For 13 crystals that contain titanium, the Debye temperature and elastic constant C11 listed here were obtained from calculations with MACE-MPA-0, carried out in MACE.

| crystal | elastic Debye temperature (K) | C11 (GPa) |
|---|---|---|
| Ti2Al3C4 (P6_3/mmc) | 863.1 | 427.39 |
| Ti2CrN3 (P-3m1) | 758.7 | 429.39 |
| MgTiO3 (R3c) | 677.9 | 296.71 |
| NaLaTi2O6 (P4/mmm) | 640.1 | 330.73 |
| TiTa3C4 (Pm-3m) | 637.6 | 715.16 |
| Mg2ZrTiO6 (R3) | 628.7 | 282.47 |
| TiNi3 (Cu3Au type) | 511.1 | 303.48 |
| Hf2Ti2N3 (R3m) | 475.2 | 421.25 |
| TiAlCu2 (P4mm) | 405.2 | 157.36 |
| TiAlCuAg (P4mm) | 365.2 | 171.60 |
| MgTi4ZnS8 (F-43m) | 360.0 | 110.88 |
| TiTaGe2 (P4/mmm) | 342.7 | 230.78 |
| TiAlAg2 (P4/mmm) | 272.2 | 134.19 |

The values of elastic constant C11 lie between 110.88 GPa, found for MgTi4ZnS8, and 715.16 GPa, found for TiTa3C4. Taken as a whole, the table shows a higher Debye temperature for crystals whose elastic constant C11 is higher. An exception is found in Hf2Ti2N3 and MgTiO3. The elastic constant C11 of Hf2Ti2N3 is higher (421.25 GPa against 296.71 GPa), but its Debye temperature, at 475.2 K, is lower than that of MgTiO3, at 677.9 K. A further exception is found in TiTa3C4 and Ti2Al3C4: TiTa3C4 has the higher elastic constant C11 (715.16 GPa against 427.39 GPa), yet its Debye temperature (637.6 K) is lower than that of Ti2Al3C4 (863.1 K). The Debye temperature of Ti2Al3C4 is 863.1 K, that of Hf2Ti2N3 is 475.2 K, even though the two crystals hardly differ in elastic constant C11 (427.39 GPa and 421.25 GPa).